For 9 films with (110) faces I calculated the band gap and ionisation energy with vdW-DF-cx, using SIESTA 5.4.2, and collected the results in the table below. Before these calculations, the structures had been relaxed with a different method, PBEsol.

| crystal | crystal structure | film | band gap (eV) | ionisation energy (eV) |
|---|---|---|---|---|
| BaLi4P2(110) | I4_1/amd | 8.2 Å | 0.23 | 2.86 |
| BPC2(110) | P222_1 | 11.4 Å | 0.39 | 5.09 |
| Y2Sc3N5(110) | I4/mmm | 4.7 Å | 0.40 | 2.82 |
| SnPb4Se5(110) | I4/mmm | 12.1 Å | 0.79 | 4.25 |
| HfSiO4(110) | F-43m | 11.6 Å | 0.89 | 5.28 |
| Ge2N2O(110) | Cmc2_1 | 19.7 Å | 2.06 | 6.56 |
| Cs2SnCl6(110) | Fm-3m | 14.6 Å | 2.57 | 7.08 |
| ZrHfO4(110) | I4_1/a | 5.4 Å | 2.83 | 5.17 |
| SiGeO4(110) | C222_1 | 15.0 Å | 4.26 | 8.20 |

The band gap ranges from 0.23 eV for BaLi4P2(110) up to 4.26 eV for SiGeO4(110). On the whole, ionisation energy and band gap rise together here. Where the ionisation energy is higher, the band gap is usually larger as well. For Ge2N2O(110) and ZrHfO4(110), the ionisation energy is 6.56 eV and 5.17 eV, and the band gap is 2.06 eV and 2.83 eV. Here the crystal with the higher ionisation energy has the smaller band gap, against the tendency. With an ionisation energy of 5.09 eV for BPC2(110) and 5.17 eV for ZrHfO4(110), the two are close in that respect, yet the band gap is quite different (0.39 eV versus 2.83 eV). Averaged over the 4 crystals that contain oxygen, the band gap comes to 2.51 eV, compared with 0.88 eV for the remaining ones.